Minimum direct gaps of crystals of four elements

Table lists 7 crystals of four elements with minimum direct gaps, calculated with HSE03 in the unnamed plane-wave code. Relaxation was done separately, with PBE. Mean atomic mass is not a calculated result. It follows from the formula.

```
crystal,mean atomic mass (u),minimum direct gap (eV)
Sn4PbTe2S3 (R3m),103.34,0.3
BaZnSeO (Pm),74.42,1.7
Sc4AlGaN6 (C2),30.05,2.5
Mg3HgSeS3 (P3m1),56.08,2.0
Ba2SrTi3O9 (Cmmm),43.32,3.1
Pb6TeSe4S (P-6m2),143.23,1.2
Sr2ZrSnO6 (P4/mbm),48.12,4.1
```

Range of minimum direct gap: from 0.3 eV for Sn4PbTe2S3 to 4.1 eV for Sr2ZrSnO6. Crystals with a higher mean atomic mass mostly have a smaller minimum direct gap. Sr2ZrSnO6 and Sc4AlGaN6 go against the trend. Mean atomic mass: 48.12 u and 30.05 u. Minimum direct gap: 4.1 eV and 2.5 eV, so the minimum direct gap of Sr2ZrSnO6 is larger.